All entries in the table below, the mean nearest-neighbour distance and surface energy of 13 films with (10-10) faces, are results of calculations with MACE-MPA-0 performed in MACE.

| crystal | crystal structure | film | mean nearest-neighbour distance (Å) | surface energy (J/m²) |
|---|---|---|---|---|
| Cd3Se2S(10-10) | P-3m1 | 10.2 Å | 2.59 | 0.4 |
| MgS(10-10) | wurtzite | 13.9 Å | 2.42 | 0.5 |
| Al(10-10) | hcp | 12.3 Å | 2.81 | 0.8 |
| NaNbS2(10-10) | P6_3/mmc | 11.8 Å | 2.56 | 0.9 |
| InCuO2(10-10) | R-3m | 4.8 Å | 1.91 | 1.2 |
| NiPd(10-10) | R-3m | 6.1 Å | 2.50 | 1.6 |
| Ni2Pd(10-10) | CdI2 type | 9.1 Å | 2.46 | 1.9 |
| FeNi(10-10) | R-3m | 4.4 Å | 2.40 | 2.1 |
| Mg2ZnO3(10-10) | P-3m1 | 10.4 Å | 2.01 | 2.3 |
| Ti(10-10) | P6/mmm | 6.6 Å | 2.59 | 2.3 |
| TiCoSi(10-10) | P-62m | 10.4 Å | 2.41 | 2.7 |
| ZrVC2(10-10) | R-3m | 4.5 Å | 2.03 | 3.0 |
| W2Mo(10-10) | P-3m1 | 7.7 Å | 2.64 | 3.6 |

No clear connection between the surface energy and the mean nearest-neighbour distance emerges from these data. If we separate out the 3 crystals that contain sulfur, their mean surface energy comes to 0.6 J/m², while the rest average 2.1 J/m².